# Formation energy, volume per atom, lattice parameter c and refractive index across crystals of space group R3c

Using VASP with PBE, the formation energy, volume per atom, lattice parameter c and refractive index were calculated for 6 crystals of space group R3c, and the results are collected below.

| crystal | formation energy (eV/atom) | volume per atom (Å³) | c (Å) | long-wavelength refractive index |
|---|---|---|---|---|
| YScO3 | -3.5487 | 13.13 | 14.55 | 2.12 |
| GaInO3 | -1.6617 | 11.52 | 14.04 | 2.22 |
| MgZrO3 | -3.1348 | 11.76 | 14.37 | 2.07 |
| AlGaO3 | -2.4103 | 9.39 | 13.34 | 1.96 |
| ZrZnO3 | -2.5619 | 12.06 | 14.56 | 2.24 |
| MgHfO3 | -3.2161 | 11.58 | 14.30 | 2.01 |

The refractive index ranges from 1.96 for AlGaO3 to 2.24 for ZrZnO3. As a rule, though not without exception, the crystals with a higher refractive index also show a larger lattice parameter c. GaInO3 and MgZrO3 run against this tendency. The refractive index of GaInO3 is higher (2.22 against 2.07), yet its lattice parameter c is smaller (14.04 Å against 14.37 Å).